Below are the calculated change in volume per atom, distance to the site's neighbours and maximum gap near the Fermi level of 10 point defects in crystals that contain magnesium. All values were obtained with r2SCAN in VASP.

\begin{tabular}{lrrrrr}
\hline
crystal & crystal structure & defect & change in volume (\%) & mean distance to neighbours (Å) & max. gap near the Fermi level (eV) \\
\hline
Mg4Zn3O7 & R3m & 25\% Ag & 5.2 & 2.4420 & 1.2 \\
MgCdS2O8 & Amm2 & 6.25\% N & -1.1 & 1.5848 & 2.6 \\
Mg3Sb2 & P-3m1 & Li-doped, cell of 45 atoms & -0.5 & 2.9981 & 0.6 \\
Mg3Zn4O7 & Cm & 14.3\% N & 0.7 & 1.9994 & 1.6 \\
MgZnCdO3 & P2\_1/m & Au-doped, cell of 24 atoms & 0.3 & 2.3734 & 0.5 \\
Mg2AlIN2 & I-4m2 & Co-doped, cell of 30 atoms & -0.4 & 2.0548 & 1.6 \\
MgZn3O4 & P3m1 & 5.56\% Ag & 1.2 & 2.2303 & 1.4 \\
MgHg3Te4 & I-42m & Ga-doped, cell of 32 atoms & 0.0 & 2.7088 & 0.3 \\
Mg2SiGeO6 & R3 & Ga-doped, cell of 40 atoms & 2.1 & 1.9714 & 5.2 \\
MgO & rock salt & P-doped, cell of 32 atoms & 7.3 & 2.3281 & 3.8 \\
\hline
\end{tabular}

Crystals with a larger maximum gap near the Fermi level tend to have a smaller distance to the site's neighbours. P-doped MgO and Mg3Zn4O7 with 14.3% N run against this tendency: P-doped MgO has the larger maximum gap near the Fermi level (3.8 eV against 1.6 eV), yet its distance to the site's neighbours is larger (2.3281 Å against 1.9994 Å).

Li-doped Mg3Sb2 shows the largest distance to the site's neighbours, 2.9981 Å, while MgCdS2O8 with 6.25% N shows the smallest distance to the site's neighbours, 1.5848 Å. The mean distance to the site's neighbours is 2.1328 Å among the 7 crystals that contain oxygen and 2.5872 Å among the others.